Below are mean nearest-neighbour distance, electron affinity and in-plane Young's modulus for 10 single layers. Every value is a calculated result. The calculations used r2SCAN and were run in VASP.

| crystal | mean nearest-neighbour distance (Å) | electron affinity (eV) | in-plane Young's modulus (N/m) |
|---|---|---|---|
| As | 2.48 | 3.74 | 59 |
| Bi2Se3 | 2.90 | 5.03 | 66 |
| CsF | 2.90 | 0.31 | 24 |
| In2Ge2S5 | 2.61 | 5.28 | 62 |
| GeBi2Te4 | 3.03 | 4.14 | 84 |
| BiClO | 2.57 | 4.56 | 94 |
| TiO2 | 1.97 | 5.55 | 167 |
| P | 2.24 | 4.24 | 86 |
| Tl2S | 2.91 | 3.08 | 15 |
| B3P2N | 1.59 | 3.34 | 174 |

Of all crystals in the table, GeBi2Te4 has the largest mean nearest-neighbour distance, with 3.03 Å. B3P2N has the smallest, with 1.59 Å. In this table, a higher in-plane Young's modulus tends to go with a smaller mean nearest-neighbour distance. The tendency has exceptions. Compare GeBi2Te4 with As. The in-plane Young's modulus is 84 N/m for GeBi2Te4 and 59 N/m for As, so it is higher for GeBi2Te4. The mean nearest-neighbour distance is 3.03 Å for GeBi2Te4 and 2.48 Å for As, which is larger for GeBi2Te4.